Listed below are the density, lattice parameter c, lattice parameter b and mean nearest-neighbour distance of 6 crystals of space group I2_12_12_1. The numbers come from calculations with SevenNet-l3i5+D3(BJ) as the method and SevenNet 0.13.0 as the code.

| crystal | density (g/cm³) | c (Å) | b (Å) | mean nearest-neighbour distance (Å) |
|---|---|---|---|---|
| GaAuTeSe | 7.143 | 11.7434 | 6.2024 | 2.560 |
| GaAgTeSe | 5.818 | 11.5526 | 6.2548 | 2.548 |
| GaCuTeSe | 5.809 | 11.5664 | 5.7945 | 2.462 |
| LaHfNO2 | 8.742 | 8.0689 | 5.8510 | 2.172 |
| GaAgSeS | 5.226 | 10.6344 | 5.9659 | 2.391 |
| LiGaSeS | 3.718 | 10.5690 | 5.7110 | 2.349 |

Of all crystals in the table, GaAuTeSe has the largest lattice parameter c, at 11.7434 Å, and LaHfNO2 the smallest, at 8.0689 Å. The lattice parameter c and the mean nearest-neighbour distance move mostly in the same direction: a larger lattice parameter c usually goes with a larger mean nearest-neighbour distance. The lattice parameter c of GaCuTeSe is larger than that of GaAgTeSe, 11.5664 Å compared with 11.5526 Å, and still its mean nearest-neighbour distance is smaller: 2.462 Å for GaCuTeSe, 2.548 Å for GaAgTeSe.